### Computed defect formation energy and density of states near the Fermi level for a set of point defects in crystals that contain tellurium

This table summarises the defect formation energy and density of states near the Fermi level of 9 point defects in crystals that contain tellurium. Each value comes from an r2SCAN+D3(BJ) calculation run in VASP 6.6.1.

| crystal | crystal structure | defect | defect formation energy (eV) | DOS within 0.4 eV of the Fermi level (states/eV per atom) |
|---|---|---|---|---|
| Cu2TeSe | Pmm2 | Se vacancy, cell of 31 atoms | 1.024 | 0.5 |
| TiMoTe2S2 | P-6m2 | S vacancy, cell of 23 atoms | 1.131 | 0.4 |
| InSb3Te6 | R3m | Te vacancy (site 5 of 6), cell of 29 atoms | 1.633 | 0.2 |
| PtTeS | P-3m1 | Pt vacancy (next to 6 Te), cell of 23 atoms | 1.718 | 0.2 |
| Hf2TeSeS2 | P3m1 | Te interstitial, cell of 25 atoms | 2.791 | 0.1 |
| HfTiTe2Se2 | P3m1 | Ti-on-Te antisite (next to 3 Ti), cell of 24 atoms | 3.302 | 0.6 |
| ZrHfTeSe3 | P3m1 | Se vacancy (site 3 of 3), cell of 23 atoms | 4.139 | 0.4 |
| ZrHfTe2S2 | Pm | S vacancy (next to 2 Hf and 1 Zr), cell of 23 atoms | 4.514 | 0.4 |
| ZrHfTe2Se2 | P2/m | Zr vacancy, cell of 23 atoms | 6.086 | 0.4 |

In terms of defect formation energy, the extremes are the Zr vacancy in ZrHfTe2Se2 (6.086 eV) and the Se vacancy in Cu2TeSe (1.024 eV). The defect formation energy does not appear to follow the density of states near the Fermi level in any consistent way here. The mean defect formation energy is 4.913 eV among the 3 crystals that contain zirconium and 1.933 eV among the rest. Defect energies are given for neutral defects, with atoms exchanged with the pure elements.